Crystals that contain phosphorus and their minimum optical phonon frequency, maximum zone-centre phonon frequency without LO shift and elastic constant C44

We look at the minimum optical phonon frequency, maximum zone-centre phonon frequency without LO shift and elastic constant C44 of 6 crystals that contain phosphorus. The numbers are calculated, not measured. The method is HSE06, and the program is VASP.

```
crystal	structure	min. optical phonon at Γ (cm⁻¹)	max. phonon at Γ, no LO shift (cm⁻¹)	C44 (GPa)
B2PN	P-4m2	433.3	953.27	266.2
B2AsP	P-4m2	262.9	786.15	178.1
NbRuP	half-Heusler	254.2	297.19	103.2
CaMg2AsP	P3m1	136.5	310.20	45.3
SrMg2AsP	P3m1	115.1	301.16	45.1
CsZnP	P-6m2	65.4	304.77	14.5
```

Ordering by minimum optical phonon frequency reproduces the order by elastic constant C44 exactly.